**Crystals of two elements: basal-plane Drude plasma energy, Young's modulus, basal-plane product of resistivity and mean free path and formation energy**

The table below lists the basal-plane Drude plasma energy, Young's modulus, basal-plane product of resistivity and mean free path and formation energy of 8 crystals of two elements, and every value in it was calculated with r2SCAN in the unnamed code.

| crystal | structure | basal-plane Drude plasma energy (eV) | Young's modulus (GPa) | basal-plane product of resistivity and mean free path (×10⁻¹⁶ Ω m²) | formation energy (eV/atom) |
|---|---|---|---|---|---|
| CuO | P4_2/mmc | 3.05 | 69 | 16.229 | -0.71 |
| Ta2Co | I4/mcm | 3.77 | 220 | 12.114 | -0.19 |
| NbMo2 | I4/mmm | 7.52 | 268 | 8.070 | -0.12 |
| NbMo2 | CdI2 type | 7.90 | 257 | 7.410 | -0.09 |
| Nb2W3 | R-3m | 6.57 | 266 | 9.529 | -0.06 |
| NbW4 | R-3m | 6.97 | 353 | 9.823 | -0.05 |
| RhRu3 | P-6m2 | 8.11 | 450 | 4.822 | -0.01 |
| CuRu3 | P-6m2 | 7.34 | 331 | 5.488 | 0.12 |

- Reading down the column, we find that the Young's modulus is highest for RhRu3, at 450 GPa, and lowest for CuO, at 69 GPa.
- The Young's modulus and the formation energy generally go up together here: where the Young's modulus is higher, the formation energy is usually higher too.
- An exception can be found in NbMo2 (I4/mmm) and NbMo2 (CdI2 type). With 268 GPa, NbMo2 (I4/mmm) has a higher Young's modulus than NbMo2 (CdI2 type) with 257 GPa, yet its formation energy (-0.12 eV/atom) is lower than the formation energy of NbMo2 (CdI2 type) (-0.09 eV/atom).